The table below lists outward shift of the neighbours and maximum shift of a host atom for 11 boron vacancies in crystals that contain boron, calculated with PET-OMAD-S in UPET.

| crystal | crystal structure | defect | mean outward shift of neighbours (Å) | max. shift of a host atom (Å) |
|---|---|---|---|---|
| WB | Cmcm | B vacancy, cell of 27 atoms | -0.02 | 0.03 |
| Ti2TaNbB8 | Pmmm | B vacancy (site 2 of 2), cell of 23 atoms | 0.01 | 0.04 |
| VB2 | P6/mmm | B vacancy, cell of 23 atoms | -0.04 | 0.04 |
| WMoB4 | P-3m1 | B vacancy (site 3 of 4), cell of 47 atoms | 0.01 | 0.04 |
| BaIr2B2 | I4/mmm | B vacancy, cell of 24 atoms | 0.00 | 0.07 |
| CaRh2B2 | Fddd | B vacancy, cell of 29 atoms | -0.03 | 0.07 |
| MoB2 | P6/mmm | B vacancy, cell of 23 atoms | -0.06 | 0.10 |
| TaAlB4 | Pmmm | B vacancy (site 1 of 2), cell of 23 atoms | 0.06 | 0.14 |
| LiB2C4 | Cmmm | B vacancy, cell of 27 atoms | 0.07 | 0.15 |
| LaB6 | Pm-3m | B vacancy, cell of 27 atoms | 0.04 | 0.19 |
| AlBP2 | P3m1 | B vacancy (site 2 of 3), cell of 47 atoms | -0.35 | 1.73 |

Across these crystals, the outward shift of the neighbours does not follow the maximum shift of a host atom in any obvious way. The largest maximum shift of a host atom in the table belongs to the B vacancy in AlBP2 (1.73 Å), the smallest to the B vacancy in WB (0.03 Å).